With SCAN in VASP, the minimum direct gap and effective electron mass were calculated for 14 crystals that contain yttrium. The table collects the results.

| crystal | minimum direct gap (eV) | electron mass (mₑ) |
|---|---|---|
| YAl3O6 (R3) | 5.9 | 0.469 |
| LaYAl2O6 (R32) | 5.1 | 1.152 |
| YAlO3 (R32) | 4.9 | 0.547 |
| La2LuYO6 (P3m1) | 4.6 | 1.040 |
| LuYAl2O6 (P-3m1) | 4.6 | 0.395 |
| YAlIn2O6 (R3) | 3.0 | 0.324 |
| YAuO2 (P6_3/mmc) | 2.9 | 0.409 |
| YInN2 (R-3m) | 2.3 | 0.198 |
| YAl3In4N8 (Cm) | 1.3 | 0.175 |
| Y2AlInN4 (P-4m2) | 1.2 | 0.201 |
| Y2Sc5InN8 (C222) | 0.9 | 0.303 |
| YScAl2N4 (P4/mmm) | 0.8 | 0.346 |
| YIn5N6 (P31m) | 0.8 | 0.112 |
| Y2Sc5AlN8 (C222) | 0.6 | 0.255 |

On the whole, minimum direct gap follows effective electron mass: where the effective electron mass is larger, the minimum direct gap tends to be larger. Against this tendency, YScAl2N4 has a larger effective electron mass than YInN2 (0.346 mₑ against 0.198 mₑ) but a smaller minimum direct gap (0.8 eV against 2.3 eV).